### Calculated formation energy and mean nearest-neighbour distance of crystals that contain iodine

Here we collect 12 crystals that contain iodine. For each one the table gives the formation energy and mean nearest-neighbour distance, calculated with PBE using GPAW 26.7.0.

```
crystal               formation energy (eV/atom)  mean nearest-neighbour distance (Å)
BaICl (half-Heusler)                     -2.2156                                 3.44
Cs5ICl4 (P4/mmm)                         -1.8388                                 3.57
CsI (CsCl type)                          -1.6529                                 4.04
Na3I2Br (P-3m1)                          -1.4710                                 3.16
CsSnICl2 (P4/mmm)                        -1.3420                                 3.12
Cs2SnPbI6 (P4/mmm)                       -1.1063                                 3.42
Cs2CdSnI6 (P4/m)                         -1.0857                                 3.24
Cs3SbAsI9 (P3m1)                         -1.0087                                 3.19
K2AlAuI6 (P4/mmm)                        -0.8798                                 3.05
Li2CuTeS3I (Cm)                          -0.5891                                 2.42
NaAgHI (P4mm)                            -0.0791                                 2.50
CuI (Cmcm)                                0.0207                                 2.71
```

The formation energy ranges from -2.2156 eV/atom for BaICl up to 0.0207 eV/atom for CuI. On the whole, a higher formation energy goes with a smaller mean nearest-neighbour distance in this table. Expect some exceptions. The tendency does not hold for CsI and BaICl. The formation energy of CsI is -1.6529 eV/atom and that of BaICl is -2.2156 eV/atom, but the mean nearest-neighbour distance of CsI (4.04 Å) is larger than that of BaICl (3.44 Å). Taking only the 3 crystals that contain chlorine, the mean formation energy comes to -1.7988 eV/atom. The rest of the table gives -0.8724 eV/atom.

Some of these crystals exist only on paper, and calculations of this kind do not show whether they can be made.